Listed below are 9 point defects in crystals that contain silicon with their change in volume per atom and density of states near the Fermi level, calculated in Quantum ESPRESSO at the LDA level.

```json
[
  {"crystal": "PtSi", "crystal structure": "Pnma", "defect": "25% Sb", "change in volume (%)": 9.793, "DOS within 0.4 eV of the Fermi level (states/eV per atom)": 0.303},
  {"crystal": "LaSi", "crystal structure": "Pnma", "defect": "25% In", "change in volume (%)": 6.214, "DOS within 0.4 eV of the Fermi level (states/eV per atom)": 0.858},
  {"crystal": "CoNiSi4", "crystal structure": "P4/mmm", "defect": "25% As, −1% biaxial strain in the (001) plane", "change in volume (%)": 4.895, "DOS within 0.4 eV of the Fermi level (states/eV per atom)": 0.308},
  {"crystal": "Ti4Si3Ge", "crystal structure": "Cmmm", "defect": "12.5% Sc", "change in volume (%)": 1.844, "DOS within 0.4 eV of the Fermi level (states/eV per atom)": 0.611},
  {"crystal": "HfTi3Si8", "crystal structure": "C222", "defect": "Mg-doped, cell of 24 atoms", "change in volume (%)": 1.733, "DOS within 0.4 eV of the Fermi level (states/eV per atom)": 0.349},
  {"crystal": "SiGeSn2", "crystal structure": "R3m", "defect": "25% In", "change in volume (%)": 1.602, "DOS within 0.4 eV of the Fermi level (states/eV per atom)": 0.197},
  {"crystal": "Si3Ge4Sn", "crystal structure": "R3m", "defect": "25% As", "change in volume (%)": 1.224, "DOS within 0.4 eV of the Fermi level (states/eV per atom)": 0.244},
  {"crystal": "Si2GeC", "crystal structure": "P3m1", "defect": "25% Ga", "change in volume (%)": -0.539, "DOS within 0.4 eV of the Fermi level (states/eV per atom)": 0.184},
  {"crystal": "Pt5SiSb", "crystal structure": "P4/mmm", "defect": "20% Ir", "change in volume (%)": -1.156, "DOS within 0.4 eV of the Fermi level (states/eV per atom)": 0.286}
]
```

Of all entries, LaSi with 25% In has the highest density of states near the Fermi level (0.858 states/eV per atom) and Si2GeC with 25% Ga the lowest density of states near the Fermi level (0.184 states/eV per atom). As a tendency, the crystals with the larger changes in volume per atom also have the higher densities of states near the Fermi level. Compared with Ti4Si3Ge with 12.5% Sc, PtSi with 25% Sb has a larger change in volume per atom (9.793 % against 1.844 %) but a density of states near the Fermi level that is lower (0.303 states/eV per atom against 0.611 states/eV per atom). This pair runs against the tendency.